**Crystals that contain oxygen and their calculated band gaps**

Calculations with WC in Quantum ESPRESSO give the band gaps for the 9 crystals that contain oxygen in the table below. The crystal structures used here had been relaxed beforehand with PBE. The mean atomic mass is fixed by the composition, so it is given here without any calculation. As a rule, WC underestimates band gaps compared with measurement.

```
crystal	band gap (eV)	mean atomic mass (u)
WO2 (P4_2/mnm)	0.0	72
BaSrHf2O6 (Pmm2)	3.6	68
ScBiO3 (P6_3/mmc)	1.9	60
ZnCdO2 (P4/mmm)	0.0	52
HfTi2SnO8 (Imm2)	1.7	43
YNbO4 (Cmmm)	2.2	41
Zr2HO3 (Pn-3m)	0.0	39
Sc2AlInO6 (Cm)	3.0	33
Al4CdCuO8 (F-43m)	0.0	29
```

Knowing the mean atomic mass of a crystal in this table tells us little about its band gap.